Results for crystals that contain mercury: volume per atom and formation energy

This table holds calculated volume per atom and formation energy for 16 crystals that contain mercury, obtained with PBEsol in VASP. Unlike the other columns, the mean atomic mass was fixed by the formula alone.

| crystal | structure | volume per atom (Å³) | mean atomic mass (u) | formation energy (eV/atom) |
|---|---|---|---|---|
| LiHgN | half-Heusler | 13.34 | 73.85 | 0.2682 |
| CdHgSb | half-Heusler | 26.66 | 144.92 | 0.1415 |
| NaCuHgTe2 | P-4m2 | 27.82 | 108.47 | -0.1562 |
| GaHgTe2 | R-3m | 25.70 | 131.38 | -0.1669 |
| Hg3Se2S | Imm2 | 27.80 | 131.96 | -0.1887 |
| CdHg2Te3 | Cm | 34.48 | 149.40 | -0.2202 |
| MgHg3Te3Se | P4/mmm | 25.92 | 135.98 | -0.2558 |
| Hg2SnSe4 | I-4 | 27.73 | 119.40 | -0.2583 |
| CdHgTeS | Pmm2 | 29.57 | 118.16 | -0.2921 |
| MgHg3Te4 | P-43m | 34.33 | 142.06 | -0.3019 |
| Zn7HgTe8 | Pm | 28.72 | 104.94 | -0.3599 |
| MgCu3HgS5 | R3m | 19.31 | 57.58 | -0.3830 |
| Zn2Cd2Hg2Se3S3 | Pc | 24.71 | 90.82 | -0.4709 |
| ZnCd4HgS6 | Pm | 23.90 | 75.66 | -0.5665 |
| Cs2HgI4 | P2_1 | 47.54 | 139.14 | -1.2205 |
| Mg2ZnHgO4 | P4mm | 11.30 | 47.32 | -1.7048 |

Of all entries, the volume per atom was largest for Cs2HgI4 (47.54 Å³) and smallest for Mg2ZnHgO4 (11.30 Å³). On the whole, the volume per atom rose with the mean atomic mass, though not in every case. CdHgSb and CdHgTeS went against this. CdHgSb had the higher mean atomic mass, 144.92 u against 118.16 u, but its volume per atom, 26.66 Å³, was smaller than the 29.57 Å³ of CdHgTeS. A further exception appeared when MgHg3Te3Se was compared with Zn7HgTe8. Despite the higher mean atomic mass of MgHg3Te3Se (135.98 u, against 104.94 u for Zn7HgTe8), the volume per atom of MgHg3Te3Se came out smaller: 25.92 Å³ for MgHg3Te3Se and 28.72 Å³ for Zn7HgTe8.